## Results for films with (11-20) faces that contain phosphorus: electron affinity, surface energy and minimum direct gap

We start with 15 films with (11-20) faces that contain phosphorus. Their electron affinity, surface energy and minimum direct gap were calculated with PBE in GPAW, and the table shows the results.

| crystal | crystal structure | film | electron affinity (eV) | surface energy (J/m²) | minimum direct gap (eV) |
|---|---|---|---|---|---|
| AlBPN(11-20) | P3m1 | 4.8 Å | 4.0 | 1.317 | 1.61 |
| SrCuP(11-20) | P6_3/mmc | 8.3 Å | 2.7 | 0.859 | 0.64 |
| AlB2AsP2(11-20) | P3m1 | 7.0 Å | 4.6 | 0.853 | 0.78 |
| GaP(11-20) | wurtzite | 5.8 Å | 4.4 | 0.730 | 1.51 |
| Al3AsP2(11-20) | P3m1 | 3.9 Å | 3.7 | 0.646 | 2.28 |
| Ga2AsP(11-20) | R3m | 11.8 Å | 4.0 | 0.628 | 1.25 |
| AlInAsP(11-20) | R3m | 8.2 Å | 3.9 | 0.530 | 1.49 |
| In3AsP2(11-20) | P3m1 | 8.5 Å | 4.0 | 0.518 | 1.07 |
| InP(11-20) | wurtzite | 8.4 Å | 4.0 | 0.517 | 1.45 |
| GaInAsP(11-20) | P3m1 | 8.3 Å | 3.7 | 0.513 | 1.45 |
| AlGa2SbP2(11-20) | P3m1 | 4.1 Å | 3.4 | 0.474 | 1.84 |
| In3SbP2(11-20) | P3m1 | 6.6 Å | 4.4 | 0.462 | 0.69 |
| Mg2PBr(11-20) | R3m | 4.2 Å | 3.5 | 0.307 | 2.10 |
| K4BeAsP(11-20) | R3m | 5.7 Å | 1.5 | 0.231 | 0.52 |
| Hg2PBr(11-20) | R3m | 8.7 Å | 4.1 | 0.030 | 1.34 |

Al3AsP2(11-20) stands out with the largest minimum direct gap in the table (2.28 eV), while the smallest minimum direct gap belongs to K4BeAsP(11-20) (0.52 eV). The minimum direct gap and the electron affinity seem to vary independently in this set of crystals, with no clear pattern linking them.